Point defects in crystals that contain molybdenum: change in volume per atom and substitution energy

This table covers 9 point defects in crystals that contain molybdenum. Its columns give the change in volume per atom and substitution energy. The numbers come from rev-vdW-DF2 calculations run in VASP 6.6.1.

```
crystal,crystal structure,defect,change in volume (%),substitution energy (eV)
WMoTe2SeS,Cm,"Sn-doped, cell of 24 atoms",2.31,3.5
TaMoTe2S2,P-6m2,"Sb-doped, cell of 24 atoms",5.81,3.3
TiMoTe2S2,P-6m2,"Br-doped, cell of 24 atoms",2.47,1.2
WMoTe3S,P-3m1,"Sb-doped, cell of 36 atoms",-0.45,1.0
WMo3Te6Se2,P-6m2,"I-doped, cell of 36 atoms",0.97,1.0
WMoTe4,P-6m2,"I-doped, +1% biaxial strain in the (0001) plane, cell of 24 atoms",1.17,0.6
WMoTe2S2,P-6m2,"Nb-doped, cell of 24 atoms",0.20,-0.4
MoO3,P2_1/m,"Ta-doped, cell of 32 atoms",0.48,-0.6
WMoO4,P-6m2,"Ta-doped, +2% biaxial strain in the (0001) plane, cell of 24 atoms",-0.23,-1.6
```

The substitution energy and the change in volume per atom tend to move together. Where the substitution energy is higher, the change in volume per atom is usually larger too. A few crystals may not follow this. Not every crystal follows this trend. Compare Sb-doped WMoTe3S with Ta-doped MoO3. Sb-doped WMoTe3S has the higher substitution energy of the two, 1.0 eV against -0.6 eV. Yet its change in volume per atom is smaller, -0.45 % against 0.48 %. The substitution energy is highest for Sn-doped WMoTe2SeS. Its value is 3.5 eV. The substitution energy is lowest for Ta-doped WMoO4. Its value is -1.6 eV. The defects are neutral. Their energies refer to exchanging atoms with the pure elements.